Table of maximum instantaneous d-shell moment and maximum lasting d-shell moment, calculated with PBEsol+DMFT in w2dynamics 1.1.5 on the bands of Quantum ESPRESSO 7.5, covering 8 crystals that contain iron. The crystal structures used here come from relaxations done with PBEsol. DMFT describes the paramagnet at 600 K. Unlike the other columns, the mean atomic mass follows from the formula alone.

```
crystal             max. instantaneous moment of a d shell (μB)  mean atomic mass (u)  max. lasting moment of a d shell (μB)
Fe4Se3S3 (R32)                                             1.74                    56                                    0.5
TiFe3 (Cu3Au type)                                         1.96                    54                                    0.9
FeRh2Se4 (P-1)                                             2.03                    83                                    1.3
Fe3GePb2 (P-6m2)                                           2.12                   109                                    1.4
Ga2Fe4Co (R-3m)                                            2.38                    60                                    1.9
FeCo4Ni3 (P-6m2)                                           2.49                    58                                    2.0
FeCu7 (Fm-3m)                                              2.57                    63                                    2.4
FeRu2Sn3 (Imma)                                            2.72                   102                                    2.5
```

Ranking the crystals by maximum lasting d-shell moment gives precisely the ranking by maximum instantaneous d-shell moment, with no crystal out of place. FeRu2Sn3 has the largest maximum lasting d-shell moment, at 2.5 μB. Fe4Se3S3 has the smallest, at 0.5 μB.